Crystals of two elements, with band gaps

We calculated the band gaps of 9 crystals of two elements with DD-RSH-CAM, using VASP. The table collects the results. The geometries come from an earlier relaxation with r2SCAN, not from the method used for the values. Mean atomic mass comes straight from the formula, not from the calculations.

```
crystal    structure  mean atomic mass (u)  band gap (eV)
ZnTe        wurtzite                 96.49           2.46
CdSe     zinc blende                 95.69           1.56
HfS2          P2_1/c                 80.87           1.72
MgS              R3m                 28.18           5.39
BeO      zinc blende                 12.51          10.92
HfO2          Pca2_1                 70.16           7.05
Ga2Te5          I4/m                111.06           1.65
ZrO2        fluorite                 41.07           6.01
TiO2            Pnma                 26.62           5.23
```

Crystals with a higher mean atomic mass mostly have a smaller band gap. Compare HfO2 and TiO2. The mean atomic mass of HfO2 is higher, 70.16 u against 26.62 u, but its band gap is larger: 7.05 eV against 5.23 eV. Split the table: 4 crystals contain oxygen. Their mean band gap is 7.30 eV, against 2.56 eV for the rest. The band gap ranges from 1.56 eV for CdSe up to 10.92 eV for BeO.